# Calculated band gaps for crystals of two elements

We calculated band gaps for 16 crystals of two elements. The runs used G0W0@LDA in ABINIT 10.8.3. Results are in the table. All geometries come from a prior relaxation with PBE+D3(BJ). Note on the mass column: it is taken from the formula and was not calculated.

```
crystal    structure  band gap (eV)  mean atomic mass (u)
CaBr2           Pnnm          6.771                 66.63
CaBr2      CdI2 type          6.723                 66.63
CaBr2         rutile          6.703                 66.63
CdCl2          P-4m2          5.182                 61.10
MgI2       CdI2 type          5.103                 92.70
SiS2           I-42d          4.098                 30.74
GeO2          rutile          3.384                 34.88
PbI2       CdI2 type          3.116                153.67
SnS2           I-42d          2.623                 60.94
CuI           P4/nmm          2.389                 95.22
ZnO         wurtzite          2.301                 40.69
CuI      zinc blende          2.117                 95.22
GeS2        P4_2/nmc          2.075                 45.58
SnS2          P6_3mc          1.903                 60.94
InS             C2/m          1.347                 73.44
MoS2             R3m          1.174                 53.36
```

The band gap ranges from 1.174 eV for MoS2 to 6.771 eV for CaBr2 (Pnnm). Knowing the mean atomic mass of a crystal in this table does not help predict its band gap.